Computed minimum direct gap, electron affinity and ionisation energy of sheets that contain selenium

Listed here are 6 sheets that contain selenium together with their minimum direct gap, electron affinity and ionisation energy, each obtained from an RPBE calculation in GPAW. Atomic positions and cells were taken from a prior relaxation with PBE+D3(BJ).

| crystal | form | minimum direct gap (eV) | electron affinity (eV) | ionisation energy (eV) |
|---|---|---|---|---|
| MoTeSe | 4 layers | 1.28 | 4.333 | 4.75 |
| WSe2 | single layer | 1.67 | 3.306 | 4.96 |
| WSeS | 4 layers | 1.72 | 4.230 | 5.10 |
| Bi2Se3 | 3 layers | 0.43 | 4.957 | 5.38 |
| HfSeS | 2 layers | 1.62 | 4.925 | 5.63 |
| SnSe2 | 2 layers | 1.01 | 5.134 | 5.87 |

The ionisation energy and the electron affinity move largely in step, and a larger electron affinity is found mostly among the crystals whose ionisation energy is higher. Compare WSe2 with MoTeSe. The former has the higher ionisation energy, 4.96 eV against 4.75 eV, but its electron affinity is smaller, 3.306 eV against 4.333 eV. No crystal here exceeds SnSe2 in ionisation energy, and none falls below MoTeSe, whose value of 4.75 eV compares with 5.87 eV for SnSe2.